We calculate the mean nearest-neighbour distance, density and formation energy of 11 crystals that contain iron with LDA in VASP, and the table below gives the results.

| crystal | structure | mean nearest-neighbour distance (Å) | density (g/cm³) | formation energy (eV/atom) |
|---|---|---|---|---|
| MnFe2Ni3 | P4/mmm | 2.392 | 9.33 | -0.01 |
| MnFe2CoNi8 | Pmmm | 2.425 | 9.35 | -0.04 |
| Fe4Si3Pb | R3 | 2.317 | 8.71 | -0.18 |
| Fe5Co3Pt2 | P4/mmm | 2.441 | 12.16 | -0.01 |
| TiFe8W2Mo | P3m1 | 2.391 | 11.62 | -0.24 |
| Fe3Ni3Pt2 | P4mm | 2.511 | 13.08 | -0.08 |
| FeCo2Si | Heusler | 2.377 | 8.10 | -0.39 |
| LiFeSeS | P3m1 | 2.190 | 4.19 | -0.57 |
| Ba2LaFe3O9 | P-3m1 | 2.067 | 7.14 | -2.49 |
| Fe3Co | Cmmm | 2.381 | 9.02 | 0.04 |
| Li4Fe4Te3SeS4 | P3m1 | 2.216 | 4.77 | -0.49 |

Ba2LaFe3O9 gives the lowest formation energy we find in this table, -2.49 eV/atom, while Fe3Co gives the highest formation energy, 0.04 eV/atom. In most cases, a higher formation energy goes with a larger mean nearest-neighbour distance. Fe3Co and Fe3Ni3Pt2 go against this tendency. The formation energy of Fe3Co is higher (0.04 eV/atom against -0.08 eV/atom), yet its mean nearest-neighbour distance is smaller (2.381 Å against 2.511 Å).